**Crystals of space group I4mm that contain silicon: volume per atom and Fermi velocity**

Here are 7 crystals of space group I4mm that contain silicon. The columns show volume per atom and Fermi velocity. These are calculated values. The method is PBEsol, and the program is GPAW.

```
crystal  volume per atom (Å³)  mean Fermi velocity (×10⁵ m/s)
PtMoSi                  14.17                           3.803
MoSiC                   11.41                           4.727
VSiGe                   13.47                           4.863
TaSiGe                  15.19                           7.629
InNiSi                  15.62                           7.753
InAuSi                  19.06                          10.366
InAgSi                  18.69                          10.464
```

Among these crystals, InAuSi has the largest volume per atom. MoSiC has the smallest one. A larger volume per atom mostly goes with a higher Fermi velocity. The link is not strict. Not every pair fits. PtMoSi has the larger volume per atom, 14.17 Å³ compared with 11.41 Å³ for MoSiC. Its Fermi velocity, 3.803 ×10⁵ m/s, is lower than the 4.727 ×10⁵ m/s of MoSiC. Split the table into two groups. The 3 crystals that contain indium have a mean volume per atom of 17.79 Å³. The rest average 13.56 Å³.